The data set covers 6 crystals that contain silver. Their volume per atom, density of states near the Fermi level and density are computed values, from PBEsol calculations run in GPAW. Mean atomic masses are included for reference and are derived from the formulae, not from the calculations.

```
crystal	volume per atom (Å³)	DOS within 0.2 eV of the Fermi level (states/eV per atom)	density (g/cm³)	mean atomic mass (u)
AgAu2Sn (F-43m)	18.65	0.26	13.81	155
LiAg3 (I4/mmm)	16.02	0.29	8.57	83
Al4Ni3Ag (P4/mmm)	12.79	0.33	6.36	49
CuAgPdSn (Pmn2_1)	15.88	0.37	10.36	99
Y2AgGe2 (P4/mbm)	20.92	0.50	6.84	86
Fe2Co3Ag3 (P4mm)	13.16	0.78	9.65	77
```

The largest volume per atom in the table belongs to Y2AgGe2 (20.92 Å³), and the smallest to Al4Ni3Ag (12.79 Å³). Crystals with a larger volume per atom generally also have a higher mean atomic mass, although the pattern is not without exceptions. One counter-example is LiAg3, whose volume per atom of 16.02 Å³ is larger than the 15.88 Å³ of CuAgPdSn. Even so, its mean atomic mass is lower, at 83 u compared with 99 u.